Calculations with PBE in GPAW gave the minimum direct gaps of 14 crystals that contain chlorine, which are listed in the table. All structures were taken from prior relaxations with PBEsol. Mean atomic masses were taken from the chemical formulas, not from the calculations.

```
crystal       structure  minimum direct gap (eV)  mean atomic mass (u)
CuCl        zinc blende                    0.377                    49
FeAsCl           Pmn2_1                    0.504                    55
Ag2BrCl            R-3m                    0.705                    83
Ca2SbCl            P3m1                    1.494                    59
Rb2LiRhCl6        P-3m1                    1.755                    49
CsInBrCl           P4mm                    2.858                    91
Na4AgCl5           Immm                    3.081                    38
Y2Cl3F3           P-6m2                    4.220                    43
Na5Br2Cl3          Immm                    4.378                    38
Cs3ZnCl5         I4/mcm                    4.518                    71
Rb5Br2Cl3          Immm                    4.559                    69
Cs5Br2Cl3          Immm                    4.561                    93
K5Br2Cl3           Immm                    4.700                    46
Li2BrCl            P3m1                    5.218                    32
```

Across the entries, the mean atomic mass and the minimum direct gap varied without a clear pattern between them.